### Densities of states near the Fermi level of selected crystals of space group R3m that contain phosphorus

The densities of states near the Fermi level of 12 crystals of space group R3m that contain phosphorus were calculated with r2SCAN, using VASP, and are collected in the table. The crystal structures had previously been relaxed with PBEsol. The mean atomic mass is fixed by the formula and is not an output of the calculations.

| crystal | mean atomic mass (u) | DOS within 0.2 eV of the Fermi level (states/eV per atom) |
|---|---|---|
| Al5AsP2N2 | 30 | 0.050 |
| Ga2PN | 46 | 0.059 |
| GaSbP6 | 47 | 0.178 |
| Ga4SbAsP4 | 60 | 0.280 |
| Ga4SbAs2P3 | 64 | 0.215 |
| In2Ni3PBr | 74 | 0.430 |
| Ga2Sb2As3P | 80 | 0.267 |
| In4BSb2P3 | 81 | 0.128 |
| CdGeSbP | 84 | 0.498 |
| In2BiP | 117 | 0.114 |
| CdPbSbP | 118 | 0.355 |
| Hg2PI | 140 | 0.037 |

- No consistent trend connects the density of states near the Fermi level with the mean atomic mass in the table.
- The mean density of states near the Fermi level is 0.274 states/eV per atom over the 7 crystals that contain antimony and 0.138 states/eV per atom over the remainder.
- The density of states near the Fermi level ranges from 0.037 states/eV per atom for Hg2PI to 0.498 states/eV per atom for CdGeSbP.